For this exercise we take 14 crystals of four elements and tabulate their shear modulus, bulk modulus and volume per atom. Every value was calculated with MACE-MPA-0+D3(BJ), using MACE 0.3.16.

| crystal | shear modulus (GPa) | bulk modulus (GPa) | volume per atom (Å³) |
|---|---|---|---|
| Sb4AsTe4Br (Cm) | 13.26 | 33 | 30.6 |
| Mg5CdTe5Se (Cm) | 12.08 | 40 | 32.2 |
| Zr5HfN6O3 (Cm) | 74.72 | 204 | 12.2 |
| BaHfAs2O8 (P-3m1) | 35.81 | 65 | 16.5 |
| GaInTeSe (P-6m2) | 14.46 | 28 | 29.6 |
| YSc9Ga2N12 (C2/m) | 139.12 | 208 | 11.2 |
| ScInCu2O4 (P312) | 34.12 | 130 | 13.5 |
| SrTi2SnO6 (Fm-3m) | 102.11 | 193 | 12.1 |
| SiGe3Sn4O16 (Pmm2) | 92.67 | 199 | 10.8 |
| Zn2Cd2Te3Se (Fmm2) | 15.71 | 48 | 30.1 |
| YInCO (P6_3mc) | 52.68 | 116 | 16.1 |
| YSc3InN5 (R3m) | 125.17 | 187 | 12.1 |
| HfPtSnS6 (Cm) | 25.10 | 47 | 20.7 |
| TiSn3Se5S3 (P3m1) | 18.61 | 31 | 23.4 |

As a general tendency, where the shear modulus is higher, the volume per atom is smaller. Compare YSc3InN5 with SiGe3Sn4O16. The shear modulus of YSc3InN5 is higher (125.17 GPa against 92.67 GPa), while its volume per atom is larger (12.1 Å³ against 10.8 Å³).